For 13 crystals that contain rhenium, the volume per atom, formation energy and density were calculated with optB86b-vdW in VASP and are given below.

```json
[
  {"crystal": "ReGe2", "structure": "I4/mmm", "volume per atom (Å³)": 15.300, "formation energy (eV/atom)": 0.20, "density (g/cm³)": 11.99},
  {"crystal": "Re2W3", "structure": "R-3m", "volume per atom (Å³)": 15.453, "formation energy (eV/atom)": 0.07, "density (g/cm³)": 19.86},
  {"crystal": "ReGe2", "structure": "C2/m", "volume per atom (Å³)": 16.385, "formation energy (eV/atom)": -0.01, "density (g/cm³)": 11.20},
  {"crystal": "Pt3Re", "structure": "I4/mmm", "volume per atom (Å³)": 15.060, "formation energy (eV/atom)": -0.05, "density (g/cm³)": 21.27},
  {"crystal": "ReMoP2I2", "structure": "Pmc2_1", "volume per atom (Å³)": 21.950, "formation energy (eV/atom)": -0.05, "density (g/cm³)": 7.54},
  {"crystal": "ReWMo2P4I4", "structure": "Pm", "volume per atom (Å³)": 21.993, "formation energy (eV/atom)": -0.07, "density (g/cm³)": 7.51},
  {"crystal": "ReAsF", "structure": "P-6m2", "volume per atom (Å³)": 14.847, "formation energy (eV/atom)": -0.18, "density (g/cm³)": 10.44},
  {"crystal": "ReWTe2S2", "structure": "P3m1", "volume per atom (Å³)": 21.288, "formation energy (eV/atom)": -0.26, "density (g/cm³)": 8.96},
  {"crystal": "ReMoSe2S2", "structure": "P-6m2", "volume per atom (Å³)": 18.692, "formation energy (eV/atom)": -0.57, "density (g/cm³)": 7.47},
  {"crystal": "ReWS4", "structure": "P-3m1", "volume per atom (Å³)": 17.780, "formation energy (eV/atom)": -0.69, "density (g/cm³)": 7.76},
  {"crystal": "ZrHfRe2Si2", "structure": "Amm2", "volume per atom (Å³)": 15.870, "formation energy (eV/atom)": -0.78, "density (g/cm³)": 12.18},
  {"crystal": "ZrHfRe2Si2", "structure": "Pm", "volume per atom (Å³)": 15.871, "formation energy (eV/atom)": -0.78, "density (g/cm³)": 12.18},
  {"crystal": "ZrHfRe2Si2", "structure": "P-62m", "volume per atom (Å³)": 15.871, "formation energy (eV/atom)": -0.78, "density (g/cm³)": 12.18}
]
```

In this set, knowing the volume per atom gives no useful indication of the formation energy. The mean formation energy is -0.78 eV/atom for the 3 crystals that contain zirconium and -0.16 eV/atom for all others.